Table of energy above the bulk and band gap for sheets that contain phosphorus

The table lists the energy above the bulk and band gap of 12 sheets that contain phosphorus. I calculated all values with PBE+D3(BJ) in GPAW 26.7.0.

```
crystal             form  energy above the bulk (J/m²)  band gap (eV)
ZnCdP2S6    single layer                          0.30            2.2
ZrTiP2Cl2   single layer                          0.32            0.0
Ta2BiPS4O4  single layer                          0.35            2.3
ZrHfP2Cl2   single layer                          0.36            2.0
PtPBr       single layer                          0.39            1.4
ZrPbPBr         2 layers                          0.43            0.0
ScNbP2Br2       3 layers                          0.44            0.8
Zn2GeP2Cl2      2 layers                          0.49            0.2
Hf2P3I3     single layer                          0.55            0.0
TiPI            4 layers                          0.71            0.0
SbAsP2          4 layers                          0.72            0.0
CuSbPCl         2 layers                          0.81            0.0
```

The energy above the bulk is highest for CuSbPCl (0.81 J/m²) and lowest for ZnCdP2S6 (0.30 J/m²). Crystals with a larger band gap mostly have a lower energy above the bulk. An exception to this is ScNbP2Br2. Its band gap (0.8 eV) is larger than that of ZrTiP2Cl2 (0.0 eV), yet its energy above the bulk (0.44 J/m²) is higher than the 0.32 J/m² of ZrTiP2Cl2. The mean energy above the bulk is 0.37 J/m² for the 3 crystals that contain zirconium and 0.53 J/m² for all other crystals in the table.